## Calculated minimum direct gaps of crystals of space group R3m

For 6 crystals of space group R3m, the minimum direct gaps come from calculations with r2SCAN in VASP 6.6.1. The table collects them. Before these calculations, the structures had been relaxed with rev-vdW-DF2. The mean atomic mass is not a result of the calculations. It follows from the formula.

```
crystal,minimum direct gap (eV),mean atomic mass (u)
GeBiSbTe4,0.290,130.5
TiPbSeC,0.942,86.5
InPO3,1.588,38.8
TaPb3PO8,3.329,74.0
NbPb3PO8,3.340,67.2
VPb3PO8,3.534,64.0
```

VPb3PO8 has the largest minimum direct gap in the table, 3.534 eV. GeBiSbTe4 has the smallest, 0.290 eV. As a tendency, the minimum direct gap is smaller in crystals whose mean atomic mass is higher. NbPb3PO8 and InPO3 break the tendency. With 67.2 u, NbPb3PO8 has a higher mean atomic mass than InPO3, which has 38.8 u. Yet the minimum direct gap of NbPb3PO8, 3.340 eV, is larger than that of InPO3, 1.588 eV.